# Calculated Young's modulus, elastic constant C33 and elastic constant C13 of crystals that contain germanium

This table holds Young's modulus, elastic constant C33 and elastic constant C13 for 6 crystals that contain germanium. The calculations used rev-vdW-DF2 as implemented in Quantum ESPRESSO.

| crystal | structure | Young's modulus (GPa) | C33 (GPa) | C13 (GPa) |
|---|---|---|---|---|
| HgGeSe | P3m1 | 18 | 19.44 | 18 |
| La2GeBr2 | R-3m | 36 | 27.67 | 13 |
| GeBiTe3 | P-31m | 32 | 23.22 | 12 |
| La2GeI2 | R-3m | 35 | 31.01 | 12 |
| InGeTe3 | P-31m | 36 | 26.86 | 12 |
| GeH | P-3m1 | 39 | 10.97 | 5 |

The elastic constant C33 is highest for La2GeI2, with 31.01 GPa, and lowest for GeH, with 10.97 GPa. Sorted by elastic constant C33, the crystals show no clear pattern in elastic constant C13.